The following values of band gap, lattice parameter a and density for 8 crystals of space group P31m that contain arsenic are calculated, not measured. The calculations used r2SCAN as implemented in VASP.

\begin{tabular}{lrrr}
\hline
crystal & band gap (eV) & a (Å) & density (g/cm³) \\
\hline
Mg3Si2GeAs6 & 0.000 & 7.03 & 3.7 \\
Ga6Sb3As2P & 0.000 & 7.16 & 5.3 \\
GaIn5As2N4 & 0.000 & 6.51 & 6.4 \\
Ga3B2SbAs3N3 & 0.000 & 6.07 & 5.7 \\
In6As5N & 0.000 & 7.23 & 5.8 \\
Al5GaAs2N4 & 0.724 & 5.92 & 4.1 \\
Al3Ga3Sb2As3P & 1.242 & 7.07 & 4.5 \\
Ca6As3Br2Cl & 2.209 & 7.59 & 2.9 \\
\hline
\end{tabular}

Crystals with a larger band gap generally have a lower density, though not without exception. Al3Ga3Sb2As3P does not follow this pattern: its band gap is larger than that of Mg3Si2GeAs6 (1.242 eV against 0.000 eV), yet its density is higher (4.5 g/cm³ against 3.7 g/cm³). Of the crystals listed, GaIn5As2N4 has the highest density (6.4 g/cm³) and Ca6As3Br2Cl the lowest (2.9 g/cm³). Among the 4 crystals that contain nitrogen, the density averages 5.5 g/cm³. Among the remaining crystals it averages 4.1 g/cm³.